## Calculated energy above the bulk and band gap for sheets that contain gallium

Below, energy above the bulk and band gap for 12 sheets that contain gallium. All of it was calculated in Quantum ESPRESSO 7.5 at the PBE+D3(BJ) level.

| crystal | form | energy above the bulk (J/m²) | band gap (eV) |
|---|---|---|---|
| LiGaCl4 | 3 layers | 0.21 | 3.252 |
| GaCuBr4 | single layer | 0.25 | 0.441 |
| GaBiCS | single layer | 0.31 | 1.664 |
| GaGeTe | 2 layers | 0.31 | 0.532 |
| GaTlGe2Te2 | single layer | 0.36 | 0.000 |
| GaTlTeSe | 2 layers | 0.37 | 0.000 |
| Ga3P3H2 | 2 layers | 0.37 | 0.553 |
| GaAuS2 | single layer | 0.46 | 0.000 |
| LaGaTe3 | single layer | 0.47 | 0.000 |
| GaInO2 | 2 layers | 0.47 | 0.248 |
| GaSbTeSe2 | 3 layers | 0.52 | 0.000 |
| Ga2SbAs | single layer | 0.69 | 0.000 |

The highest energy above the bulk belongs to Ga2SbAs, at 0.69 J/m², and the lowest energy above the bulk to LiGaCl4, at 0.21 J/m². A larger band gap usually comes with a lower energy above the bulk here, with some exceptions. GaInO2 breaks this: its band gap is larger than that of GaTlGe2Te2, 0.248 eV against 0.000 eV, yet its energy above the bulk is higher, 0.47 J/m² against 0.36 J/m².